## Results for crystals that contain silicon: Young's modulus and volume per atom

Here you find 11 crystals that contain silicon, each with its Young's modulus and volume per atom. These numbers come from r2SCAN calculations run in VASP.

| crystal | Young's modulus (GPa) | volume per atom (Å³) |
|---|---|---|
| Ca3SiS (Imma) | 47 | 28.5 |
| Ca6SiBiN2 (Fm-3m) | 112 | 22.7 |
| Si3Ge (Cmcm) | 160 | 20.7 |
| TiSiO4 (F-43m) | 79 | 20.5 |
| HfWSi (P3m1) | 95 | 17.8 |
| TaSi2 (P6_422) | 370 | 14.4 |
| TiSi2 (Fddd) | 288 | 14.0 |
| ZrHfSiGeO8 (I-4m2) | 266 | 11.2 |
| NiSi (P2_13) | 128 | 11.1 |
| SrSiO3 (cubic perovskite) | 397 | 9.8 |
| SiC3 (Imm2) | 631 | 8.1 |

Looking at the volume per atom column, the values range from 8.1 Å³ for SiC3 up to 28.5 Å³ for Ca3SiS. Crystals with a larger volume per atom mostly have a lower Young's modulus. An exception: TaSi2 has a volume per atom of 14.4 Å³ and NiSi one of 11.1 Å³, so the volume per atom of TaSi2 is larger. Even so, the Young's modulus of TaSi2 (370 GPa) is higher than that of NiSi (128 GPa).